Overview of longitudinal speed of sound and elastic constant C11 in crystals of space group P-3m1 that contain oxygen

Here you will find 9 crystals of space group P-3m1 that contain oxygen together with their longitudinal speed of sound and elastic constant C11. Every value comes from a SevenNet-l3i5 calculation run in SevenNet 0.13.0.

```
crystal     longitudinal speed of sound (km/s)  C11 (GPa)
LaYAl2O6                                 6.827     180.77
YScAl2O6                                 8.383     261.79
La2YAl3O9                                7.349     368.25
Ga3InCu4O8                               5.916     192.07
CdCu2SnO4                                4.620     120.56
Ba3Zr2SnO9                               6.508     262.74
GaInCu2O4                                5.689     176.16
AlGa2InO6                                6.937     270.79
Ba2SrSn3O9                               6.245     258.43
```

Among the crystals in the table, YScAl2O6 has the highest longitudinal speed of sound at 8.383 km/s, and CdCu2SnO4 has the lowest at 4.620 km/s. As a rule of thumb for this set, the higher the longitudinal speed of sound, the higher the elastic constant C11, with some exceptions. An example that goes the other way: the longitudinal speed of sound of LaYAl2O6 (6.827 km/s) is higher than that of Ba2SrSn3O9 (6.245 km/s), and still LaYAl2O6 has a lower elastic constant C11, 180.77 GPa compared with 258.43 GPa. Grouping the rows helps here: the crystals that contain copper, 3 in all, have a mean longitudinal speed of sound of 5.408 km/s, and the others have a mean of 7.042 km/s.